For 8 films that contain silicon, the table gives the density of states near the Fermi level and work function. These values come from calculations with rVV10, carried out in Quantum ESPRESSO 7.5. The crystal structures were relaxed beforehand with PBEsol.

| crystal | crystal structure | film | DOS within 0.2 eV of the Fermi level (states/eV per atom) | work function (eV) |
|---|---|---|---|---|
| CaSi(001) | Cmcm | 13.5 Å | 0.23 | 3.442 |
| LaRhSi3(100) | I4mm | 12.7 Å | 0.37 | 4.047 |
| ZrSi(010) | Pnma | 5.7 Å | 0.43 | 3.936 |
| W3Mo2Si10(100) | C2/m | 8.3 Å | 0.46 | 4.621 |
| Ru2SiGe(110) | P4/mmm | 8.3 Å | 0.46 | 4.998 |
| IrSi(001) | Pnma | 12.5 Å | 0.47 | 4.952 |
| LaIrSi3(100) | I4mm | 8.5 Å | 0.48 | 4.202 |
| TiSi(100) | Pnma | 16.1 Å | 0.52 | 3.216 |

The work function spans from 3.216 eV for TiSi(100) up to 4.998 eV for Ru2SiGe(110). If we set the density of states near the Fermi level against the work function, no clear pattern emerges for these crystals.